**Crystals of space group P2/m that contain tellurium and their calculated net spin moment per atom and mean nearest-neighbour distance**

In this experiment the net spin moment per atom and mean nearest-neighbour distance of 9 crystals of space group P2/m that contain tellurium were computed with PBE+D3(BJ), and VASP was used for all runs. The table collects the results. The calculations describe each crystal as given, but they do not tell whether all of them can be made. Some of them exist only on paper.

| crystal | net moment per atom (μB) | mean nearest-neighbour distance (Å) |
|---|---|---|
| TiPtTe4 | 0.036 | 2.7228 |
| VInTe4 | 0.146 | 2.7220 |
| TaVTe4 | 0.231 | 2.7215 |
| TiVTe4 | 0.208 | 2.7081 |
| VPt3Te8 | 0.175 | 2.6985 |
| VBiTe2Se2 | 0.000 | 2.6280 |
| VSbTe2Se2 | 0.000 | 2.6133 |
| VAsTe2Se2 | 0.000 | 2.5700 |
| VPTe2Se2 | 0.000 | 2.5445 |

In the mean nearest-neighbour distance column, the top value is found for TiPtTe4 and the bottom value for VPTe2Se2, 2.7228 Å and 2.5445 Å respectively. In most pairs of crystals, the one with the larger net spin moment per atom also has the larger mean nearest-neighbour distance. The tendency does not hold for TiVTe4 compared with TiPtTe4. With 0.208 μB its net spin moment per atom is larger than the 0.036 μB of TiPtTe4, while its mean nearest-neighbour distance of 2.7081 Å is smaller than 2.7228 Å.